Results for crystals that contain magnesium: volume per atom, density and elastic constant C33

The table lists 17 crystals that contain magnesium with their volume per atom, density and elastic constant C33. All values were calculated with MACE-MPA-0 in MACE.

| crystal | structure | volume per atom (Å³) | density (g/cm³) | C33 (GPa) |
|---|---|---|---|---|
| MgHfAl2O6 | P4/mmm | 9.71 | 6.030 | 377 |
| MgSiO3 | R3c | 8.65 | 3.854 | 368 |
| MgSiN2 | R3m | 11.08 | 3.012 | 362 |
| Mg2SiSnN4 | I-4 | 12.61 | 4.138 | 196 |
| MgZn3O4 | P3m1 | 12.35 | 4.781 | 188 |
| MgPbO3 | R3c | 12.50 | 7.426 | 181 |
| MgZrB2O6 | R-3 | 10.30 | 3.758 | 173 |
| MgMnCdO3 | P3m1 | 14.46 | 4.587 | 99 |
| Mg2Zn3Se5 | R3m | 25.11 | 4.229 | 97 |
| Mg2ZnBeTe4 | R3m | 30.27 | 4.344 | 91 |
| MgCd3S4 | P3m1 | 25.50 | 3.987 | 82 |
| Mg4TeSe3 | R3m | 28.79 | 3.329 | 81 |
| Mg6TeSe3S2 | P3m1 | 26.94 | 2.950 | 75 |
| Mg2TeSe | R3m | 30.60 | 3.462 | 73 |
| LiMg2Sc3In2 | P-4m2 | 22.06 | 3.953 | 72 |
| Mg4CdTe5 | R3m | 34.79 | 4.046 | 56 |
| Mg4PbBi2P2 | P4/mmm | 28.67 | 5.047 | 53 |

As a tendency, the volume per atom is smaller in crystals whose elastic constant C33 is higher. Compare Mg2ZnBeTe4 with LiMg2Sc3In2. The elastic constant C33 is 91 GPa for Mg2ZnBeTe4 and 72 GPa for LiMg2Sc3In2. The volume per atom is 30.27 Å³ for Mg2ZnBeTe4 and 22.06 Å³ for LiMg2Sc3In2, so it is larger for the crystal with the higher elastic constant C33.